# Table of Debye temperature and lattice parameter a for crystals of space group P3m1 that contain selenium

The table below lists the Debye temperature and lattice parameter a of 11 crystals of space group P3m1 that contain selenium, calculated with r2SCAN in the unnamed plane-wave code.

| crystal | elastic Debye temperature (K) | a (Å) |
|---|---|---|
| ZnBeTeSe | 306.5 | 3.993 |
| Zn4TeSe3 | 262.1 | 4.082 |
| Mg6TeSe5 | 245.0 | 4.280 |
| Zn3CdTe3Se | 211.9 | 4.308 |
| Cd4SeS3 | 205.2 | 4.202 |
| ZnCdHgSe3 | 185.7 | 4.224 |
| Cd3TeSeS | 181.9 | 4.376 |
| Cd4TeSe3 | 173.4 | 4.415 |
| Hg4SeS3 | 153.2 | 4.235 |
| CdHg2Se3 | 151.8 | 4.364 |
| Hg4TeSe3 | 136.9 | 4.441 |

Crystals with a higher Debye temperature tend to have a smaller lattice parameter a. An exception: Mg6TeSe5 has a higher Debye temperature than Cd4SeS3 (245.0 K and 205.2 K), but the lattice parameter a of Mg6TeSe5, 4.280 Å, is larger than that of Cd4SeS3, 4.202 Å.